For 12 crystals of two elements, the elastic constant C12, mean nearest-neighbour distance, longitudinal speed of sound and elastic constant C44 were calculated with SevenNet-0 using SevenNet, and the values are given below.

```
crystal     structure  C12 (GPa)  mean nearest-neighbour distance (Å)  longitudinal speed of sound (km/s)  C44 (GPa)
YPb3       Cu3Au type       46.7                                 3.46                                2.43         11
Th2Al          I4/mcm       71.6                                 3.10                                3.11         17
GdCu        CsCl type       53.6                                 3.04                                3.35         22
LiMg        CsCl type       25.1                                 2.97                                5.74         20
ScTe        NiAs type       47.8                                 2.95                                4.15         43
ScPt3      Cu3Au type      146.2                                 2.83                                3.77         41
CoCu8          I4/mmm      101.4                                 2.53                                4.61         48
Ag2F        CdI2 type       67.6                                 2.51                                3.69         22
Ni5Cu3           R-3m      142.4                                 2.50                                5.42         53
Ni2Mo        P6_3/mmc      189.8                                 2.45                                5.84         49
FeNi2          I4/mmm       60.0                                 2.44                                4.51         60
Be2Ge    antifluorite       79.6                                 2.36                                5.52         22
```

A tendency is seen for the mean nearest-neighbour distance to fall as the elastic constant C44 rises: a higher elastic constant C44 mostly goes with a smaller mean nearest-neighbour distance. An exception is found in CoCu8 and Be2Ge: the elastic constant C44 of CoCu8 is higher (48 GPa against 22 GPa), yet its mean nearest-neighbour distance is larger (2.53 Å against 2.36 Å). The mean nearest-neighbour distance ranges from 2.36 Å for Be2Ge to 3.46 Å for YPb3.